# Calculated density, maximum atomic spin moment and mean nearest-neighbour distance of crystals that contain phosphorus

The table lists the density, maximum atomic spin moment and mean nearest-neighbour distance of 7 crystals that contain phosphorus, calculated with PBEsol in VASP.

```json
[
  {"crystal": "Gd2PSe", "structure": "R-3m", "density (g/cm³)": 7.573, "max. spin moment of an atom (μB)": 6.77, "mean nearest-neighbour distance (Å)": 2.824},
  {"crystal": "LiMnPO4", "structure": "R-3", "density (g/cm³)": 3.155, "max. spin moment of an atom (μB)": 4.47, "mean nearest-neighbour distance (Å)": 1.660},
  {"crystal": "Fe3PO7", "structure": "R3m", "density (g/cm³)": 3.984, "max. spin moment of an atom (μB)": 4.04, "mean nearest-neighbour distance (Å)": 1.740},
  {"crystal": "Mn3Cu3Sb2P", "structure": "P3m1", "density (g/cm³)": 6.982, "max. spin moment of an atom (μB)": 3.91, "mean nearest-neighbour distance (Å)": 2.465},
  {"crystal": "SrMnP2", "structure": "P4/nmm", "density (g/cm³)": 4.550, "max. spin moment of an atom (μB)": 2.04, "mean nearest-neighbour distance (Å)": 2.568},
  {"crystal": "CaMn2P2", "structure": "P-3m1", "density (g/cm³)": 4.364, "max. spin moment of an atom (μB)": 1.73, "mean nearest-neighbour distance (Å)": 2.357},
  {"crystal": "MnP", "structure": "NiAs type", "density (g/cm³)": 5.988, "max. spin moment of an atom (μB)": 1.19, "mean nearest-neighbour distance (Å)": 2.285}
]
```

Crystals with a higher density tend to have a larger mean nearest-neighbour distance. The tendency does not hold for Mn3Cu3Sb2P and SrMnP2. The density of Mn3Cu3Sb2P is higher, 6.982 g/cm³ against 4.550 g/cm³, but its mean nearest-neighbour distance, 2.465 Å, is smaller than that of SrMnP2, 2.568 Å. At 2.824 Å, the mean nearest-neighbour distance of Gd2PSe is the largest in the set. That of LiMnPO4, 1.660 Å, is the smallest.